# Computed volume per atom and density of crystals that contain boron

We run VASP with PBE on 9 crystals that contain boron and report their calculated volume per atom and density in the table. Unlike the other columns, the mean atomic mass depends only on the formula.

| crystal | volume per atom (Å³) | mean atomic mass (u) | density (g/cm³) |
|---|---|---|---|
| B6C (Fm-3m) | 6.38 | 11.0 | 2.9 |
| B6C (R-3m) | 7.79 | 11.0 | 2.3 |
| IrB3 (P4/mmm) | 8.52 | 56.2 | 10.9 |
| Al2BN3 (P-4m2) | 9.10 | 17.8 | 3.2 |
| Nb3B5 (Im-3m) | 10.84 | 41.6 | 6.4 |
| AlB3P4 (I4/mmm) | 12.04 | 22.9 | 3.2 |
| BP2 (P4_222) | 14.55 | 24.3 | 2.8 |
| BBi (P6_3mc) | 20.99 | 109.9 | 8.7 |
| BTe3 (Cu3Au type) | 24.77 | 98.4 | 6.6 |

IrB3 shows the highest density in the table (10.9 g/cm³), while B6C (R-3m) shows the lowest (2.3 g/cm³). A higher mean atomic mass tends to go with a higher density in this set. BP2 and Al2BN3 run against this tendency: BP2 has the higher mean atomic mass of the two (24.3 u against 17.8 u), yet its density, 2.8 g/cm³, is lower than that of Al2BN3, 3.2 g/cm³. The larger volume per atom of BP2 explains why it is less dense than Al2BN3 despite its heavier atoms: the volume per atom is 14.55 Å³ for BP2 and 9.10 Å³ for Al2BN3. PBE usually gives volumes slightly larger than measured, and so densities slightly too low.